This table gives calculated values of the density of states near the Fermi level and volume per atom for 13 crystals of space group P-6m2. All values come from LDA calculations run in GPAW 26.7.0. Keep in mind that LDA usually underestimates volumes a little, so the densities come out slightly high.

```
crystal,DOS within 0.2 eV of the Fermi level (states/eV per atom),volume per atom (Å³)
TaVC2,0.9,10.02
Ta2MoN3,0.4,10.17
TaCo6W,0.9,11.06
Ti4AlGeC2,0.4,13.00
TiMoGe2,0.6,15.17
Ag3Ge,0.3,16.32
Al2B2As3P,0.4,16.85
TaWS4,0.4,17.65
Sc3Ga3In2,0.8,19.73
LiMg2,0.4,20.43
TaAsI,0.6,21.93
MgSc7,1.9,22.33
BaHgBi,0.9,33.57
```

The largest volume per atom in the table belongs to BaHgBi and the smallest volume per atom to TaVC2. If you sort the crystals by volume per atom, the density of states near the Fermi level column shows no clear pattern. A close volume per atom does not mean a close density of states near the Fermi level. For TaAsI, the volume per atom is 21.93 Å³ and the density of states near the Fermi level 0.6 states/eV per atom, for MgSc7 the volume per atom is 22.33 Å³ and the density of states near the Fermi level 1.9 states/eV per atom.